These 15 crystals with the hcp structure are listed with their lattice parameter c, volume per atom and density, which we calculated with PET-OMat-S in UPET.

```
crystal,c (Å),volume per atom (Å³),density (g/cm³)
Pb,5.9018,32.44,10.605
Mo,4.8666,16.06,9.920
Lu,5.5192,29.51,9.845
Er,5.5610,30.93,8.980
Dy,5.6345,31.99,8.434
Cd,5.4951,22.67,8.234
Cr,4.4799,11.91,7.247
Zn,4.7311,15.06,7.207
Sn,5.6072,27.84,7.080
Zr,5.1488,23.40,6.473
V,4.6283,13.87,6.098
Sr,6.9830,54.84,2.653
Be,3.5555,7.84,1.910
Ca,6.4197,42.36,1.571
Rb,8.2319,91.18,1.556
```

As the lattice parameter c goes up, the volume per atom mostly goes up with it. Take Cd and Zr: the lattice parameter c is larger for Cd (5.4951 Å against 5.1488 Å), but the volume per atom is smaller (22.67 Å³ against 23.40 Å³). Looking at lattice parameter c, the range runs from 3.5555 Å for Be up to 8.2319 Å for Rb.